Table of mean nearest-neighbour distance, formation energy and elastic constant C13 for crystals that contain nitrogen

Each row of the table corresponds to one of 14 crystals that contain nitrogen and gives its mean nearest-neighbour distance, formation energy and elastic constant C13. The values were calculated with PET-OMat-S using UPET.

```
crystal,structure,mean nearest-neighbour distance (Å),formation energy (eV/atom),C13 (GPa)
Si4GePbN8,I-4,1.7802,-0.4793,159.89
LaSc2N3,P-3m1,2.3587,-1.6175,86.69
Sc4Al2InN7,R3m,2.1933,-1.3671,86.39
ZrSi5N8,I-4,1.7669,-1.0196,171.53
Ti2SiCN2,P3m1,2.0348,-0.9628,115.93
Sn3N4,P6_3/m,2.0505,0.2560,64.47
Ti2TaC2N,I4mm,2.1279,-1.1177,127.83
Sc3Al2InN6,P31m,1.9930,-1.2982,111.64
Ti6VC2N5,R3m,2.1177,-1.4245,164.88
Al2Ga3InN6,P31m,1.9472,-0.7336,78.43
ZrHf4CN4,R3m,2.2651,-1.6655,156.95
KCrCuN2,P-4m2,2.1528,-0.0315,24.53
ZrAlN2,P-3m1,2.1574,-1.1930,63.83
Hf2TiCN2,P-3m1,2.2332,-1.5319,142.15
```

Of all entries, Sn3N4 has the highest formation energy, at 0.2560 eV/atom, while ZrHf4CN4 has the lowest formation energy, at -1.6655 eV/atom. As a rule, though not without exceptions, the crystals whose mean nearest-neighbour distance is larger are those whose formation energy is lower. Set against ZrSi5N8, Sn3N4 breaks the pattern: with 2.0505 Å its mean nearest-neighbour distance is larger than the 1.7669 Å of ZrSi5N8, but with 0.2560 eV/atom its formation energy is higher than the -1.0196 eV/atom of ZrSi5N8. A close match in mean nearest-neighbour distance does not imply a close match in formation energy, as the comparison of KCrCuN2 and ZrAlN2 shows: their mean nearest-neighbour distances are 2.1528 Å and 2.1574 Å, their formation energies -0.0315 eV/atom and -1.1930 eV/atom. Averaged over the 3 crystals that contain scandium, the formation energy is -1.4276 eV/atom. For the remaining crystals the mean is -0.9003 eV/atom.